# Formation energy and volume per atom of crystals of three elements

We calculated the formation energy and volume per atom of 13 crystals of three elements. The method was PBE. The calculations ran in CP2K. The column with the mean atomic mass needs no calculation. The formula determines it.

| crystal | formation energy (eV/atom) | mean atomic mass (u) | volume per atom (Å³) |
|---|---|---|---|
| LiGe2C4 (Amm2) | 0.58 | 28.6 | 12.476 |
| Si3Pb3N8 (Pm) | 0.18 | 58.4 | 14.530 |
| InPt5Pb (P4/mmm) | -0.16 | 185.3 | 18.875 |
| In3AsP2 (C222) | -0.26 | 80.2 | 27.700 |
| TiRuSi2 (P4/mmm) | -0.41 | 51.3 | 13.716 |
| HfTi3Si8 (Amm2) | -0.56 | 45.6 | 14.936 |
| NaAgSe (I4/mmm) | -0.56 | 69.9 | 33.044 |
| LaRu3Si2 (P6/mmm) | -0.57 | 83.0 | 16.982 |
| ZrTiSi2 (P-6m2) | -0.68 | 48.8 | 18.006 |
| Ti4Nb4C5 (Cm) | -0.71 | 47.9 | 12.851 |
| SrPt3O4 (Pm-3n) | -1.01 | 92.1 | 13.153 |
| NaCoO2 (P-3m1) | -1.26 | 28.5 | 9.930 |
| MnAl3O6 (R3) | -2.62 | 23.2 | 9.153 |

No crystal in the table has a volume per atom above that of NaAgSe, which is 33.044 Å³. No crystal has one below that of MnAl3O6, which is 9.153 Å³. As a rule, a higher mean atomic mass goes with a larger volume per atom in this table.

The tendency does not hold for SrPt3O4 and ZrTiSi2. The mean atomic mass of SrPt3O4 is 92.1 u, that of ZrTiSi2 is 48.8 u. The volume per atom of SrPt3O4 is 13.153 Å³, that of ZrTiSi2 is 18.006 Å³, so it is smaller for SrPt3O4. Take the 3 crystals that contain oxygen. Their volumes per atom average 10.745 Å³. The remaining crystals average 18.312 Å³.